**Calculated minimum optical phonon frequency and elastic constant C13 of crystals of four elements**

We calculate the minimum optical phonon frequency and elastic constant C13 of 6 crystals of four elements. We use SevenNet-l3i5 and run the calculations in SevenNet. The table below shows the results.

| crystal | structure | min. optical phonon at Γ (cm⁻¹) | C13 (GPa) |
|---|---|---|---|
| RuWSi3Ge | P4mm | 104.1 | 169.06 |
| Co2NiIrSi8 | R3m | 47.5 | 145.55 |
| ZrHfNb2O8 | P422 | 63.3 | 128.45 |
| TiPbSeO2 | P4mm | 23.3 | 56.21 |
| Sr2ReGeO6 | P-3m1 | -97.7 | 53.26 |
| Hf2Ga2InN5 | R-3m | -107.8 | 48.42 |

RuWSi3Ge has the highest elastic constant C13 in the table, at 169.06 GPa. Hf2Ga2InN5 has the lowest, at 48.42 GPa. The elastic constant C13 and the minimum optical phonon frequency tend to rise together. A higher elastic constant C13 usually goes with a higher minimum optical phonon frequency. ZrHfNb2O8 has an elastic constant C13 of 128.45 GPa and a minimum optical phonon frequency of 63.3 cm⁻¹. Co2NiIrSi8 has a higher elastic constant C13, 145.55 GPa. Its minimum optical phonon frequency, 47.5 cm⁻¹, is nonetheless lower. This pair goes against the trend.

Look for negative values in the phonon frequencies. Each one stands for an imaginary frequency, and any imaginary frequency tells us the structure is unstable in this form.